The following table gives the Drude plasma energy, Debye temperature and Poisson's ratio for 9 crystals that contain iron. The values are results of PBE calculations run in VASP 6.6.1.

```
crystal	structure	Drude plasma energy (eV)	elastic Debye temperature (K)	Poisson's ratio
FeCo	CsCl type	6.371	488.94	0.2924
FeNi	P4/mmm	6.333	480.04	0.2944
FeCoNi	I4mm	6.018	398.90	0.3508
FeCoNi2	Pmm2	5.613	453.99	0.3172
FeSe	NiAs type	5.366	301.16	0.2990
FeRu2Sn	Heusler	4.287	392.79	0.3095
TaFe3	Fm-3m	3.794	388.15	0.3264
FeRu2Bi	Heusler	3.780	292.90	0.3443
Fe3Ge	Cu3Au type	3.651	421.38	0.3288
```

In general, the Drude plasma energy is higher where the Debye temperature is higher. The trend does not hold for all pairs. The Debye temperature of Fe3Ge is higher than that of FeSe (421.38 K against 301.16 K), but its Drude plasma energy is lower (3.651 eV against 5.366 eV).

A similar Debye temperature does not imply a similar Drude plasma energy. For FeCoNi and FeRu2Sn, the Debye temperature is 398.90 K and 392.79 K, respectively, while the Drude plasma energy is 6.018 eV and 4.287 eV. The highest Drude plasma energy in the table belongs to FeCo (6.371 eV), whereas the lowest Drude plasma energy is found for Fe3Ge (3.651 eV).